# Computed mean nearest-neighbour distance and formation energy of crystals that contain copper

The table lists the mean nearest-neighbour distance and formation energy of 13 crystals that contain copper, which we calculate with PBEsol in GPAW.

```
crystal             mean nearest-neighbour distance (Å)  formation energy (eV/atom)
Mn2CuSn (Ama2)                                    2.539                        0.12
TiCu2Mo (P4mm)                                    2.590                        0.09
In2CuAg3Au2 (Pmm2)                                2.791                        0.02
NiCu4AgSn2 (R3m)                                  2.572                        0.01
Cu2Au2SnSb (I4mm)                                 2.680                       −0.09
Al3NiCu2 (Fmm2)                                   2.422                       −0.16
Ti3Ga2Cu3B (Amm2)                                 2.379                       −0.20
AlCoCu (I4mm)                                     2.435                       −0.21
Al4NiCu3 (P4/mmm)                                 2.527                       −0.31
ZnCu2SnSe2S2 (P1)                                 2.332                       −0.43
VCuSeS (Pmm2)                                     2.292                       −0.44
InCuSeS (Cc)                                      2.362                       −0.47
Li2CuCl3 (P-3m1)                                  2.523                       −1.34
```

- The mean nearest-neighbour distance ranges from 2.292 Å for VCuSeS to 2.791 Å for In2CuAg3Au2.
- Where the mean nearest-neighbour distance is larger, the formation energy is usually higher too.
- Cu2Au2SnSb and Mn2CuSn run against this tendency: Cu2Au2SnSb has the larger mean nearest-neighbour distance of the two (2.680 Å against 2.539 Å), yet its formation energy, −0.09 eV/atom, is lower than that of Mn2CuSn, 0.12 eV/atom.
- The comparison of Al4NiCu3 with Al3NiCu2 gives a further exception. With 2.527 Å against 2.422 Å, Al4NiCu3 has the larger mean nearest-neighbour distance, while its formation energy of −0.31 eV/atom is lower than the −0.16 eV/atom of Al3NiCu2.